The table lists the band gaps of 8 crystals that contain oxygen, calculated with LDA+SOC in FLEUR. Crystal structures were relaxed beforehand with PBEsol. The mean atomic mass is not a calculated result. It follows from the chemical formula.

```
crystal,structure,mean atomic mass (u),band gap (eV)
LiInO,P4/mmm,45.92,0.00
ZnCdSn2O4,P4/mmm,59.90,0.00
HgO,I4/mmm,108.29,0.00
Mg2ZnCdO4,P4/mmm,36.30,0.17
LaScO3,P-6m2,46.37,1.40
LaYO3,P-6m2,55.16,1.67
BaO,rock salt,76.66,1.75
ZrO2,fluorite,41.07,3.28
```

The mean atomic mass does not follow the band gap in any consistent way here.